We worked through 14 point defects in crystals that contain magnesium in VASP 6.6.1, computing the maximum shift of a host atom, gap between filled and empty levels and outward shift of the neighbours of each with PBEsol, and the results went into the table below.

```
crystal	crystal structure	defect	max. shift of a host atom (Å)	gap between filled and empty levels (eV)	mean outward shift of neighbours (Å)
Mg2TiGeO6	R3	Ti-on-Mg antisite (site 1 of 2), cell of 40 atoms	0.09	0.00	0.0
Mg2SiSnO6	R3	Mg-on-Sn antisite, cell of 40 atoms	0.12	0.00	0.0
MgZnCd2O4	Pm	Cd vacancy (site 1 of 2), cell of 31 atoms	0.47	0.00	0.2
Mg3TeC	Pm-3m	C vacancy, cell of 34 atoms	0.09	0.00	0.1
MgZn4O5	R-3m	Mg vacancy, cell of 39 atoms	0.15	0.00	0.1
MgCd2Hg3Te6	P3m1	Te vacancy (next to 3 Hg and 1 Mg), cell of 35 atoms	1.61	0.36	0.0
MgTa2O6	P4_2/mnm	O vacancy (site 2 of 2), cell of 35 atoms	0.05	0.65	0.0
Mg3ZnSe4	R-3m	Mg-on-Zn antisite, cell of 32 atoms	0.05	0.86	0.0
KMgF3	cubic perovskite	F vacancy, cell of 39 atoms	0.04	0.98	0.0
MgZn2O3	P3m1	Mg-on-Zn antisite (site 3 of 4), cell of 36 atoms	0.02	1.35	0.0
MgS	P6_3mc	S vacancy (site 2 of 2), cell of 31 atoms	0.27	1.63	-0.2
Mg8SeS7	P3m1	S vacancy (site 6 of 7), cell of 47 atoms	0.31	1.94	-0.2
MgAlInO4	Imma	O vacancy (next to 2 Al, 1 In and 1 Mg), cell of 27 atoms	0.71	2.01	0.0
Mg3ZnF8	Cmmm	Zn-on-Mg antisite (site 1 of 2), cell of 24 atoms	0.04	4.92	0.0
```

We looked for a link between maximum shift of a host atom and gap between filled and empty levels and, for these crystals, did not find a clear one.